## Computed change in volume per atom and distance to the site's neighbours of point defects in crystals that contain sulfur

The following change in volume per atom and distance to the site's neighbours of 8 point defects in crystals that contain sulfur were calculated with UPET at the PET-OMat-S+D3(BJ) level.

```
crystal,crystal structure,defect,change in volume (%),mean distance to neighbours (Å)
Sb2S3,Pnma,"I-doped, cell of 40 atoms",2.2,3.0576
Cd5Se2S3,Cm,25% Bi,2.7,2.8309
MoSeS,P3m1,25% Sb,5.4,2.7715
ZnCd5Te5S,P3m1,"In-doped, cell of 36 atoms",0.7,2.7436
Hf4SeS7,P3m1,"As-doped, cell of 36 atoms",0.4,2.6230
Hf2Se3S,P3m1,"P-doped, cell of 24 atoms",-0.5,2.5391
SnS2,CdI2 type,"16.7% Ga, +1.6% biaxial strain in the (0001) plane",-4.8,2.5107
Zn5CdS6,P3m1,"In-doped, cell of 36 atoms",1.8,2.5002
```

The distance to the site's neighbours of I-doped Sb2S3, 3.0576 Å, is the largest distance to the site's neighbours listed, while that of In-doped Zn5CdS6, 2.5002 Å, is the smallest distance to the site's neighbours. Where the distance to the site's neighbours is larger, the change in volume per atom is mostly larger too. I-doped Sb2S3 and MoSeS with 25% Sb go against this tendency: I-doped Sb2S3 has the larger distance to the site's neighbours (3.0576 Å against 2.7715 Å), yet its change in volume per atom is smaller (2.2 % against 5.4 %). Similar distances to the site's neighbours (2.5107 Å for SnS2 with 16.7% Ga, 2.5002 Å for In-doped Zn5CdS6) come here with clearly different changes in volume per atom, -4.8 % and 1.8 %.